Films with (110) faces, ionisation energy, electron affinity and minimum direct gap from calculation

For 10 films with (110) faces, the ionisation energy, electron affinity and minimum direct gap given below were calculated with revPBE using SIESTA. Structures had previously been relaxed with PBE.

| crystal | crystal structure | film | ionisation energy (eV) | electron affinity (eV) | minimum direct gap (eV) |
|---|---|---|---|---|---|
| Sc4InN5(110) | I4/mmm | 9.1 Å | 3.5 | 2.61 | 0.9 |
| Ca3BN3(110) | P4/mmm | 10.1 Å | 2.3 | 1.20 | 1.1 |
| Pb2SeS(110) | P4/mmm | 6.1 Å | 4.4 | 2.81 | 1.6 |
| SiC(110) | zinc blende | 13.9 Å, H-capped | 5.0 | 3.29 | 1.8 |
| LaSO(110) | Cmce | 8.2 Å | 3.4 | 1.38 | 2.1 |
| TiSiO4(110) | I4_1md | 8.8 Å | 7.5 | 5.20 | 2.3 |
| K3Ag2Cl5(110) | – | 11 Å, Ag at the surface | 6.6 | 4.07 | 2.6 |
| TaBiO4(110) | I4_1/amd | 10.6 Å | 7.1 | 4.14 | 3.0 |
| K3Na2Cl5(110) | – | 11 Å, Na at the surface | 5.8 | 1.67 | 4.2 |
| KCl(110) | – | 11 Å, K at the surface | 5.3 | 0.53 | 4.7 |

A higher ionisation energy tends to go with a larger electron affinity. KCl(110) departs from this: its ionisation energy is higher than that of Sc4InN5(110) (5.3 eV against 3.5 eV), yet its electron affinity is smaller (0.53 eV against 2.61 eV). Of the crystals listed, TiSiO4(110) has the largest electron affinity (5.20 eV) and KCl(110) the smallest electron affinity (0.53 eV).